For 13 crystals of space group P-4m2, the minimum direct gaps were computed at the PBE0@PBE level in GPAW and are listed here. The crystal structures had been relaxed with r2SCAN before these calculations. The mean atomic mass was not a result of the calculations. It follows from the formula.

```
crystal,minimum direct gap (eV),mean atomic mass (u)
LaTaO4,5.2,64.0
Zr3HfSe8,1.9,90.3
Si7Sn,1.4,39.4
ZnCdSe2,2.4,83.9
ZrSi3O8,7.2,25.3
AlB3N4,5.5,14.4
Si7Ge,1.8,33.7
ZnPbS2,2.9,84.2
YTaO4,5.4,55.6
Zn3CdO4,2.5,46.6
TaAsO4,3.6,53.3
Zr3HfO8,6.9,48.3
B2PN,2.8,16.7
```

In this table, the mean atomic mass and the minimum direct gap showed no clear relation to each other. Averaged over the 6 crystals that contain oxygen, the minimum direct gap was 5.1 eV. For the remaining crystals the mean was 2.7 eV. At the top of the range for minimum direct gap was ZrSi3O8 with 7.2 eV. At the bottom was Si7Sn with 1.4 eV.